# Computed values for point defects in crystals that contain boron: distance to the site's neighbours and density of states near the Fermi level

We look at 6 point defects in crystals that contain boron in this table. The columns hold the distance to the site's neighbours and density of states near the Fermi level. Every value was calculated with CP2K 2026.2 using PBE.

| crystal | crystal structure | defect | mean distance to neighbours (Å) | DOS within 0.4 eV of the Fermi level (states/eV per atom) |
|---|---|---|---|---|
| OsB2 | Pmmn | 25% C | 1.5990 | 0.20 |
| WMoB4 | R3m | 25% C | 1.6780 | 0.41 |
| MoB2 | P6_3/mmc | 12.5% C | 1.7073 | 0.42 |
| CrWB8 | C2/m | 12.5% C | 1.7505 | 0.20 |
| YNi2B2C | I4/mmm | 10% Cu | 2.1690 | 0.43 |
| ScRh3B | Pm-3m | 25% Ti | 2.8597 | 0.47 |

- There is a trend here. As the density of states near the Fermi level goes up, the distance to the site's neighbours tends to go up too. Expect some exceptions.
- The trend does not hold for every pair. Compare WMoB4 with 25% C with CrWB8 with 12.5% C. The density of states near the Fermi level of WMoB4 with 25% C is 0.41 states/eV per atom, that of CrWB8 with 12.5% C is 0.20 states/eV per atom. But the distance to the site's neighbours of WMoB4 with 25% C is smaller, at 1.6780 Å against 1.7505 Å.
- In this set, ScRh3B with 25% Ti has the largest distance to the site's neighbours: 2.8597 Å. OsB2 with 25% C lies at the other end, with 1.5990 Å.